For 16 crystals of space group R3m, we calculated the density and mean nearest-neighbour distance with SevenNet-l3i5+D3(BJ) as implemented in SevenNet.

| crystal | density (g/cm³) | mean nearest-neighbour distance (Å) |
|---|---|---|
| WSeS | 8.983 | 2.4543 |
| W3MoS8 | 7.230 | 2.4067 |
| BiSb3Te6 | 6.970 | 3.0489 |
| ZnSnO3 | 6.371 | 2.0490 |
| As2Te2S | 6.157 | 2.7191 |
| ScAgO2 | 5.798 | 2.1156 |
| AlSbTeSe2 | 5.794 | 2.7222 |
| Ga5Sb3As2 | 5.570 | 2.5272 |
| ScZn3GaO6 | 5.119 | 1.9814 |
| Zn3CdHgS5 | 5.095 | 2.3739 |
| Al4In4Sb4AsP3 | 4.555 | 2.5007 |
| KNbO3 | 4.477 | 2.0903 |
| Cs2HfI3Cl3 | 4.422 | 2.9131 |
| MgAlGaO4 | 4.225 | 1.9303 |
| Cs2GeI3Cl3 | 4.181 | 2.8002 |
| Al5As3P2 | 3.240 | 2.3905 |

No consistent trend connects the density with the mean nearest-neighbour distance in this table. The density is almost equal for MgAlGaO4 (4.225 g/cm³) and Cs2GeI3Cl3 (4.181 g/cm³), whereas the mean nearest-neighbour distance is 1.9303 Å and 2.8002 Å, respectively.